### Calculated gap between filled and empty levels and maximum atomic spin moment of point defects in crystals that contain titanium

This table gives 8 point defects in crystals that contain titanium and their gap between filled and empty levels and maximum atomic spin moment. All values come from r2SCAN calculations run in GPAW. The calculations used structures relaxed beforehand with PBEsol.

```
crystal	crystal structure	defect	gap between filled and empty levels (eV)	max. spin moment of an atom (μB)
SrLiTiH6	F-43m	Pt-doped, cell of 36 atoms	0.00	0.883
SrCaTi2O6	Cmcm	25% Fe	0.00	3.370
BaTiO3	R3m	16.7% N	0.00	0.325
Ba2TiPbO6	Fm-3m	16.7% N	0.00	0.325
TiO2	Pnma	12.5% N	0.54	0.297
TiSi3C4	Pmm2	Si vacancy (site 2 of 2), cell of 31 atoms	0.66	0.248
PbTiO3	P4mm	25% Ga	0.66	0.328
HfTiNi2O6	R3	Au-doped, cell of 40 atoms	0.86	1.687
```

Among these crystals, the maximum atomic spin moment is largest for SrCaTi2O6 with 25% Fe and smallest for the Si vacancy in TiSi3C4. The values are 3.370 μB and 0.248 μB. In this table, the maximum atomic spin moment and the gap between filled and empty levels show no clear relation. The maximum atomic spin moment is almost equal for Ba2TiPbO6 with 16.7% N (0.325 μB) and PbTiO3 with 25% Ga (0.328 μB). The gap between filled and empty levels is not: 0.00 eV against 0.66 eV.